Here you find calculated band gap and electron affinity for 9 films with (11-20) faces that contain oxygen. The method is LDA, and the program is GPAW 26.7.0. The crystal structures were relaxed beforehand with another method, PBEsol.

| crystal | crystal structure | film | band gap (eV) | electron affinity (eV) |
|---|---|---|---|---|
| Al2O3(11-20) | R-3 | 9.6 Å | 3.6 | 4.1 |
| MgBeO2(11-20) | P3m1 | 13.5 Å | 3.4 | 2.1 |
| MgO(11-20) | wurtzite | 9.9 Å | 3.1 | 2.9 |
| LiNbO3(11-20) | R3c | 10.3 Å | 3.1 | 4.2 |
| MgZnO2(11-20) | P3m1 | 4.9 Å | 2.2 | 3.9 |
| TaAgO3(11-20) | R-3c | 5.5 Å | 2.1 | 3.8 |
| LiInO2(11-20) | R-3m | 9.5 Å | 1.5 | 4.3 |
| Li2NbBiO6(11-20) | R-3 | 5.2 Å | 1.1 | 5.9 |
| CdO(11-20) | wurtzite | 7.3 Å | 0.7 | 5.6 |

As a rule, a larger electron affinity comes with a smaller band gap. There may be exceptions. Not all crystals follow it. Al2O3(11-20) has a larger electron affinity than MgO(11-20), 4.1 eV versus 2.9 eV. Its band gap, however, is larger: 3.6 eV versus 3.1 eV. The electron affinity is largest for Li2NbBiO6(11-20) (5.9 eV) and smallest for MgBeO2(11-20) (2.1 eV).